**Table: distance to the site's neighbours and substitution energy of arsenic-doped crystals**

Calculated distance to the site's neighbours and substitution energy for 18 arsenic-doped crystals are tabulated here. Method: PBE, program: unnamed code.

```
crystal   crystal structure                                                              defect  mean distance to neighbours (Å)  substitution energy (eV)
LaGd3O6                  Pm                                          As-doped, cell of 30 atoms                            3.043                     5.872
ZnS                  P6_3mc                                          As-doped, cell of 36 atoms                            2.416                     2.488
Cd2TeSe                 R3m                                          As-doped, cell of 28 atoms                            2.614                     1.748
TaMoSe4                   –                                   As-doped, sheet, cell of 36 atoms                            2.587                     1.668
GaSe                      –                                   As-doped, sheet, cell of 36 atoms                            2.431                     1.649
CdTe               wurtzite                                          As-doped, cell of 36 atoms                            2.625                     1.460
Hg3S2Cl2              I2_13                                          As-doped, cell of 28 atoms                            2.542                     1.210
PtSi                   Pnma                                          As-doped, cell of 32 atoms                            2.716                     1.135
LaBiI2O2                  –                                   As-doped, sheet, cell of 24 atoms                            2.352                     0.750
AlAgSeS                 R3m  As-doped, +3% biaxial strain in the (0001) plane, cell of 28 atoms                            2.553                     0.743
Ti7PtSi8                 Pm                                          As-doped, cell of 32 atoms                            2.660                     0.511
WSiGe                  Pmmn                                          As-doped, cell of 24 atoms                            2.722                     0.389
Si3Sn                 P-4m2                                          As-doped, cell of 32 atoms                            2.593                     0.250
TiCoSi                P-62m                                          As-doped, cell of 27 atoms                            2.528                    -0.025
SrSi2                P4_132                                          As-doped, cell of 24 atoms                            2.545                    -0.147
CaSiGe                  R3m                                          As-doped, cell of 36 atoms                            2.583                    -0.220
LaMn2Si2             I4/mmm                                          As-doped, cell of 25 atoms                            2.421                    -0.499
AlGaBi2                  Cm                                          As-doped, cell of 24 atoms                            2.565                    -0.681
```

The distance to the site's neighbours ranges from 2.352 Å for As-doped LaBiI2O2 to 3.043 Å for As-doped LaGd3O6. No clear link between the substitution energy and the distance to the site's neighbours is visible here. Neutral defects only, with the pure elements as the source and sink of atoms.